## Formation energy and phonon-limited resistivity at 300 K in a set of crystals of four elements

This brief collects calculated values of formation energy and phonon-limited resistivity at 300 K for 11 crystals of four elements. All calculations were done with r2SCAN in the unnamed plane-wave code.

```
crystal      structure  formation energy (eV/atom)  resistivity from phonons at 300 K (μΩ cm)
TiTaSi3Ge           C2                      −0.429                                       12.8
Ti4InGeC2        P-6m2                      −0.875                                       20.4
ZrTiIrMo         F-43m                      −0.583                                       23.5
TaAlMoC          P-6m2                      −0.401                                       23.9
Ta2NbCN2            Pm                      −1.028                                       27.1
Sc3Al3Ga2Pt      P-62m                      −0.941                                       30.7
Nb3VCN3           P3m1                      −1.047                                       31.8
ZrTaNb2N4         P3m1                      −1.427                                       35.5
AlGa2AsN2         P3m1                      −0.510                                       37.5
TiAlMo2C2     P6_3/mmc                      −0.562                                       54.7
TaMoAsC           P3m1                      −0.197                                       75.8
```

There is no clear connection between the phonon-limited resistivity at 300 K and the formation energy of these crystals.

Whether every crystal here can be made is beyond what these calculations show. Some of them exist only on paper.